This table covers 11 crystals that contain indium. For each, it gives the shear modulus and density, calculated with GFN1-xTB in tblite 0.8.0.

| crystal | shear modulus (GPa) | density (g/cm³) |
|---|---|---|
| In7As6P (R3) | 13.58 | 5.466 |
| AlGa3In2As3P3 (Cm) | 29.65 | 4.608 |
| Ga4InAs5 (I-4) | 26.96 | 5.269 |
| AlGa3InP5 (R3m) | 35.91 | 3.685 |
| Al10GaInAs12 (Amm2) | 25.33 | 4.228 |
| Al2In2AsP3 (Cmm2) | 23.16 | 3.953 |
| Al2InAsP2 (Cm) | 27.81 | 3.698 |
| AlGaIn4As2P4 (C222) | 22.69 | 4.601 |
| AlGa4InAs6 (P3m1) | 25.60 | 5.079 |
| Al4GaInP6 (P3m1) | 33.54 | 2.960 |
| Al7InAs3P5 (Cm) | 31.21 | 3.219 |

Density and shear modulus mostly run in opposite directions. A higher density usually comes with a lower shear modulus. AlGa3In2As3P3 and Al2In2AsP3 go against this trend. The density of AlGa3In2As3P3 is higher (4.608 g/cm³ against 3.953 g/cm³). Yet its shear modulus is higher: 29.65 GPa against 23.16 GPa. Likewise, Ga4InAs5 has a higher density than AlGaIn4As2P4 (5.269 g/cm³ vs. 4.601 g/cm³) but a higher shear modulus (26.96 GPa vs. 22.69 GPa). For shear modulus, AlGa3InP5 stands at the top with 35.91 GPa. In7As6P stands at the bottom with 13.58 GPa.